## Crystals of space group C2/m: shear moduli

Using MACE 0.3.16 at the MACE-MPA-0 level, we calculated the shear moduli of 21 crystals of space group C2/m. The values are listed below. The mean atomic mass needs no calculation, since it follows from the formula alone.

| crystal | shear modulus (GPa) | mean atomic mass (u) |
|---|---|---|
| Sr2LaTaN4 | 78 | 68.89 |
| CoNiRu | 106 | 72.90 |
| MgZn6O7 | 70 | 37.76 |
| CaZnO2 | 52 | 34.36 |
| TiNbVN3 | 114 | 38.96 |
| ZrTi2MoC4 | 179 | 41.37 |
| TiO2 | 59 | 26.62 |
| Al6CuRu2 | 60 | 47.51 |
| FeAu3 | 30 | 161.69 |
| LaYRu4P4 | 71 | 75.60 |
| Fe3Ni2AgPt6 | 84 | 130.27 |
| CoWMo2 | 72 | 108.67 |
| Pb6SeS5 | 24 | 123.54 |
| NiCu4 | 54 | 62.58 |
| LaMg2NbO6 | 41 | 37.64 |
| LiAg3Rh2O6 | 37 | 52.70 |
| MnSb4 | 23 | 108.40 |
| Ni4Pt | 88 | 85.97 |
| MnCdTe2 | 19 | 105.64 |
| Fe2Ni5 | 84 | 57.88 |
| Ga4SnO8 | 62 | 40.43 |

In this table there is no clear relation between the shear modulus and the mean atomic mass. Of the crystals in the table, ZrTi2MoC4 has the highest shear modulus (179 GPa) and MnCdTe2 the lowest shear modulus (19 GPa). For the 3 crystals that contain titanium, the mean shear modulus comes to 117 GPa. For all other crystals it is 59 GPa. These results do not show whether each crystal can be made, and a number of them are purely hypothetical.